The table lists the distance to the site's neighbours and change in volume per atom of 15 point defects in crystals that contain nickel, all calculated with MACE-MPA-0 in MACE.

```
crystal      crystal structure                                             defect  mean distance to neighbours (Å)  change in volume (%)
ZnNi3               Cu3Au type                                           12.5% Cu                            2.515                  -0.4
YNi2Si2                 I4/mmm                         Al-doped, cell of 25 atoms                            2.474                   1.1
Ni3Cu2AgSn2               Cmmm                                           12.5% Zn                            2.710                   0.5
NiAgO2                    R-3m                                           14.3% Ge                            1.939                   1.1
FeNi3               Cu3Au type                         Ru-doped, cell of 32 atoms                            2.545                   1.1
NiPtIr2Si4                  Pm                         Sb-doped, cell of 32 atoms                            2.677                   2.1
Ni2Pd                     Immm                                           5.56% Pt                            2.651                   1.6
Al2NiRu                Heusler                         Si-doped, cell of 32 atoms                            2.493                  -0.5
Ni2SiO4                 spinel                         Sb-doped, cell of 28 atoms                            2.290                   6.0
In5Ni6Cu                  Pmm2                                             10% Pb                            2.634                   0.8
Al3NiCu                   P3m1                         Pd-doped, cell of 45 atoms                            2.628                   1.0
ZrZnNi4                  F-43m                         Hf-doped, cell of 24 atoms                            2.834                  -0.4
SrNiAgAs2                I-4m2       25% P, +2% biaxial strain in the (001) plane                            2.401                  -2.3
Ni                         fcc                         Fe-doped, cell of 27 atoms                            2.486                   0.3
NiPtSi2                 Pmn2_1  12.5% Pd, −3.6% biaxial strain in the (010) plane                            2.648                   0.9
```

The distance to the site's neighbours gives no clear indication of the change in volume per atom here. The distance to the site's neighbours ranges from 1.939 Å for NiAgO2 with 14.3% Ge to 2.834 Å for Hf-doped ZrZnNi4.